### Results for crystals that contain oxygen: band gaps

For 13 crystals that contain oxygen, the band gaps were computed at the WC level with ABINIT. The table gives the results. Before these calculations, all structures were relaxed with a different method, r2SCAN. The mean atomic mass listed here is derived from the formula rather than calculated.

| crystal | band gap (eV) | mean atomic mass (u) |
|---|---|---|
| SiO2 (P6_222) | 5.8 | 20.03 |
| LuBO3 (R-3c) | 5.0 | 46.76 |
| YOF (P4/nmm) | 5.0 | 41.30 |
| TiO2 (P6_222) | 3.4 | 26.62 |
| LuGaO3 (C2/m) | 3.1 | 58.54 |
| Ta2O5 (Pbam) | 3.0 | 63.13 |
| Ba2MgWO6 (Fm-3m) | 2.8 | 57.88 |
| HfPbO3 (cubic perovskite) | 2.4 | 86.74 |
| HfTiO4 (I-4m2) | 2.3 | 48.39 |
| Li2TaNbO6 (Fm-3m) | 2.0 | 38.37 |
| ZrTi3O8 (Immm) | 2.0 | 30.23 |
| WMoO6 (P4mm) | 0.2 | 46.97 |
| SrRuO3 (I4/mcm) | 0.0 | 47.34 |

Sorting the crystals by mean atomic mass gives no recognizable pattern in the band gap. No crystal in the table exceeds the band gap of SiO2, and none falls below that of SrRuO3.

Measured band gaps are usually larger than those calculated with WC.